# Minimum direct gaps of crystals that contain tungsten

Using GPAW at the GLLB-SC level, we calculated the minimum direct gaps of 9 crystals that contain tungsten. The values are listed below. The crystal structures had been relaxed with PBEsol before these calculations were carried out. The mean atomic mass needs no calculation, since it follows from the formula alone.

| crystal | structure | mean atomic mass (u) | minimum direct gap (eV) |
|---|---|---|---|
| Ba2CaWS6 | I4/m | 69.09 | 1.118 |
| Ba2ZnWO6 | Fm-3m | 61.99 | 5.227 |
| WMoO6 | P4mm | 46.97 | 1.546 |
| Ca3WO6 | R-3 | 40.01 | 5.737 |
| TiWO5 | Pm | 44.53 | 3.010 |
| WO3 | P4/nmm | 57.96 | 2.137 |
| Li2WO4 | spinel | 37.39 | 7.164 |
| Y2WSiO8 | I-4 | 43.14 | 5.122 |
| WSnO5 | I4mm | 54.65 | 4.501 |

As the minimum direct gap becomes larger, the mean atomic mass mostly becomes lower, with some exceptions. Compare Ba2ZnWO6 with WMoO6: Ba2ZnWO6 has the larger minimum direct gap (5.227 eV against 1.546 eV) but the higher mean atomic mass (61.99 u against 46.97 u). At the top of the range for minimum direct gap is Li2WO4, with 7.164 eV. At the bottom is Ba2CaWS6, with 1.118 eV.